Calculated volume per atom and density for crystals that contain nickel

Entries: 10 crystals that contain nickel. Columns: volume per atom and density, as calculated with PBEsol in VASP 6.6.1.

```
crystal            volume per atom (Å³)  density (g/cm³)
Fe2Co2NiPt (P4mm)                11.604            11.53
TiNi4Si3 (R3)                    11.695             6.51
Ga4NiCu4Pt (P4mm)                13.101             9.97
Fe2Ni9Pt (Cmmm)                  10.976            10.53
Al3Fe2Ni (P-3m1)                 11.464             6.07
CoNi2Pt3 (C2/m)                  13.022            16.19
NiAgPdSn (Amm2)                  15.463            10.52
NiRh3 (P-6m2)                    12.879            11.84
NiPtSi3 (P3m1)                   14.235             7.89
NiPt6Si (P4/mmm)                 14.157            18.43
```

The volume per atom spans 10.976 Å³ (Fe2Ni9Pt) to 15.463 Å³ (NiAgPdSn). In this set, the density does not follow the volume per atom in any clear way. Density is the mean atomic mass divided by the volume per atom. With mass in u and volume in Å³, multiplying by 1.6605 gives g/cm³.